The table lists 17 crystals of space group P-3m1 with their density and elastic constant C13, calculated with PET-OMat-S+D3(BJ) in UPET.

| crystal | density (g/cm³) | C13 (GPa) |
|---|---|---|
| Mg3Sb2 | 4.161 | 30 |
| Y2O3 | 5.572 | 101 |
| Ga2S3 | 4.181 | 21 |
| Sb2S3 | 4.675 | 25 |
| Mg2In2Te2Se3 | 5.131 | 18 |
| Na2PdC2 | 3.338 | 16 |
| Gd2O3 | 8.527 | 93 |
| ZrSn4S10 | 4.373 | 14 |
| Hf2P2S | 8.547 | 75 |
| SnSeS | 5.281 | 13 |
| La2O3 | 6.680 | 83 |
| In2SeS | 5.075 | 16 |
| Sc2O3 | 4.158 | 129 |
| Bi3TeSe2 | 8.227 | 32 |
| GaInS2 | 4.322 | 12 |
| Hf5Se2S8 | 6.564 | 12 |
| YSc2N3 | 4.988 | 89 |

No clear relation between the density and the elastic constant C13 is seen in this table. A mean elastic constant C13 of 102 GPa is found for the 4 crystals that contain oxygen, against 29 GPa for the rest.